# Calculated work function and density of states near the Fermi level for films with (001) faces

We calculated the work function and density of states near the Fermi level of 14 films with (001) faces with rev-vdW-DF2, using CP2K. The results are collected in the table. Before these calculations, all structures had already been relaxed with PBEsol.

| crystal | crystal structure | film | work function (eV) | DOS within 0.2 eV of the Fermi level (states/eV per atom) |
|---|---|---|---|---|
| MoGe2(001) | Pnma | 8.5 Å | 4.167 | 0.50 |
| WSi2(001) | I4/mmm | 11.7 Å | 4.635 | 0.50 |
| W2MoSi6(001) | Fmmm | 13.6 Å | 4.601 | 0.40 |
| PtBi2(001) | Pa-3 | 13.4 Å | 4.258 | 0.36 |
| PtSi(001) | Pnma | 11.8 Å | 4.833 | 0.30 |
| Ti2Si3Ge(001) | P2/c | 6.4 Å | 4.174 | 0.80 |
| HfTa2C3(001) | Cmcm | 6.7 Å | 3.598 | 0.24 |
| Ta2NbSi6(001) | C222 | 19.7 Å | 4.542 | 0.56 |
| TiSi(001) | Pnma | 9.9 Å | 4.254 | 0.84 |
| Ti2N(001) | I4_1/amd | 6.6 Å | 3.700 | 0.67 |
| Hf2TiN3(001) | Immm | 18.7 Å | 3.788 | 0.49 |
| InAu3BiSb(001) | P2_1/m | 8.8 Å | 4.585 | 0.40 |
| Ti4ZnAs4Se(001) | I4/mmm | 5.1 Å | 4.274 | 1.05 |
| AlCo(001) | P2_13 | 11.4 Å | 4.695 | 1.07 |

The work function was largest for PtSi(001) (4.833 eV) and smallest for HfTa2C3(001) (3.598 eV). Sorting the crystals by work function did not bring the density of states near the Fermi level into any clear order. Averaged over the 5 crystals that contain titanium, the work function was 4.038 eV. For the remaining crystals the mean was 4.435 eV. PtBi2(001) and TiSi(001) were close in work function, at 4.258 eV and 4.254 eV, yet far apart in density of states near the Fermi level, at 0.36 states/eV per atom and 0.84 states/eV per atom.